We computed the densities of states near the Fermi level of 9 crystals of two elements at the PBE level in FLEUR, and the table gathers the values. The geometries used throughout were relaxed beforehand with PBEsol, a different method from the one used for the properties. The mean atomic mass in the table is not a calculated quantity. It follows directly from the chemical formula.

| crystal | mean atomic mass (u) | DOS within 0.2 eV of the Fermi level (states/eV per atom) |
|---|---|---|
| HfIr3 (Cu3Au type) | 188.8 | 0.7 |
| Ti3Ga (I4/mmm) | 53.3 | 0.9 |
| Ge3Sn (P-4m2) | 84.1 | 0.0 |
| BiAs6 (C2/m) | 94.1 | 0.5 |
| Ni3N (P6_322) | 47.5 | 0.6 |
| MnGa (P4/mmm) | 62.3 | 0.5 |
| IrSi (Pnma) | 110.2 | 0.4 |
| CoSi (P6/mmm) | 43.5 | 0.4 |
| AlAg (WC type) | 67.4 | 0.2 |

The density of states near the Fermi level is highest for Ti3Ga (0.9 states/eV per atom) and lowest for Ge3Sn (0.0 states/eV per atom). The mean atomic mass and the density of states near the Fermi level do not appear to be related in any systematic way here.